## The formation energy, density and effective electron mass of crystals of four elements, as calculated

Below, the formation energy, density and effective electron mass are listed for 11 crystals of four elements. These values were obtained from calculations with PBE in VASP.

| crystal | formation energy (eV/atom) | density (g/cm³) | electron mass (mₑ) |
|---|---|---|---|
| GaInBN3 (P3m1) | 0.0031 | 5.9 | 0.17 |
| AlGa2In3N6 (P3m1) | -0.2487 | 6.0 | 0.06 |
| AlGaInAs3 (Cm) | -0.3299 | 4.7 | 0.03 |
| Zn2Pb3SeS4 (R3m) | -0.5671 | 6.2 | 0.27 |
| HfPt2SnS8 (C2/m) | -0.6124 | 5.9 | 0.39 |
| Al4GaIn2N7 (Imm2) | -0.7737 | 4.9 | 0.20 |
| NaLiCo2O4 (P2/m) | -1.3967 | 4.9 | 1.68 |
| SiGeCO6 (P2) | -1.6677 | 3.1 | 0.66 |
| TaNbAl2O8 (I-4) | -2.8223 | 6.4 | 3.02 |
| LaTi2TaO8 (I-4m2) | -2.9875 | 5.6 | 1.09 |
| Sc2TaNbO8 (P2) | -3.1566 | 5.7 | 1.97 |

The highest formation energy in the table is found for GaInBN3 (0.0031 eV/atom), and the lowest for Sc2TaNbO8 (-3.1566 eV/atom). Where the formation energy is higher, the effective electron mass is mostly smaller. Against this tendency, GaInBN3 has a higher formation energy than AlGaInAs3 (0.0031 eV/atom against -0.3299 eV/atom) and still a larger effective electron mass (0.17 mₑ against 0.03 mₑ). With PBE, volumes are usually slightly overestimated compared with measurement, which makes the densities slightly too low.